For 17 crystals that contain vanadium, the net spin moment per atom and density were calculated with VASP at the PBEsol level. The results are given in the table.

| crystal | net moment per atom (μB) | density (g/cm³) |
|---|---|---|
| ZrVIrSi2 (I-4m2) | 0.432 | 8.38 |
| LaYV2O6 (Pmn2_1) | 0.400 | 6.21 |
| V3RuO8 (C2/m) | 0.047 | 5.43 |
| KVO2 (P4/mmm) | 0.500 | 4.06 |
| VGaO3 (R-3) | 0.400 | 5.69 |
| Hf2VO6 (P-3m1) | 0.111 | 9.37 |
| ScVAs2 (R-3m) | 0.393 | 5.76 |
| TiVO4 (P2_1/m) | 0.167 | 2.82 |
| V3Fe3Co2 (P-4m2) | 1.029 | 8.02 |
| HfNb2VO8 (Cmmm) | 0.225 | 6.59 |
| Ta2VCo6Ni3 (R3m) | 0.146 | 11.53 |
| VMnO3 (R3c) | 1.195 | 5.12 |
| V3P2Se3 (P-62m) | 0.280 | 5.95 |
| VNi2Pd3Ge3 (Amm2) | 0.150 | 9.44 |
| LiV2O4 (spinel) | 0.366 | 4.23 |
| PrVO3 (cubic perovskite) | 0.515 | 7.23 |
| ZrV3N4 (Cmmm) | 0.085 | 6.67 |

The net spin moment per atom ranges from 0.047 μB for V3RuO8 to 1.195 μB for VMnO3. The density and the net spin moment per atom appear to be unrelated within this set.